### Calculated bulk modulus, static permittivity and mean nearest-neighbour distance for crystals that contain arsenic

This table holds the calculated bulk modulus, static permittivity and mean nearest-neighbour distance of 12 crystals that contain arsenic. The calculations were done in VASP 6.6.1 at the PBEsol level.

```
crystal        structure  bulk modulus (GPa)  static relative permittivity  mean nearest-neighbour distance (Å)
B12AsP               R3m              197.23                             8                                 1.77
K2TaAsO6           Fm-3m              194.93                            28                                 2.05
BAs          zinc blende              140.81                            10                                 2.07
PbSbAsO6            P312              112.17                            17                                 1.96
Al6AsP5             P3m1               84.34                            11                                 2.37
Al5AsP4              I-4               83.85                            11                                 2.38
Al5As3P2             R3m               77.77                            11                                 2.41
Al4As3P            P-4m2               75.81                            11                                 2.43
Al4As3P            I-42m               75.76                            11                                 2.41
LiAl3As2Se2        P-4m2               51.81                             9                                 2.45
Ca2AsCl             P3m1               36.19                            10                                 2.81
Mg4AsBr4Cl           P-6               30.60                            11                                 2.58
```

The mean nearest-neighbour distance and the bulk modulus tend to move in opposite directions: where the mean nearest-neighbour distance is larger, the bulk modulus is usually lower. An exception: K2TaAsO6 has a mean nearest-neighbour distance of 2.05 Å and PbSbAsO6 one of 1.96 Å, so the mean nearest-neighbour distance of K2TaAsO6 is larger. Even so, the bulk modulus of K2TaAsO6 (194.93 GPa) is higher than that of PbSbAsO6 (112.17 GPa). B12AsP has the highest bulk modulus of all entries (197.23 GPa), while Mg4AsBr4Cl has the lowest (30.60 GPa).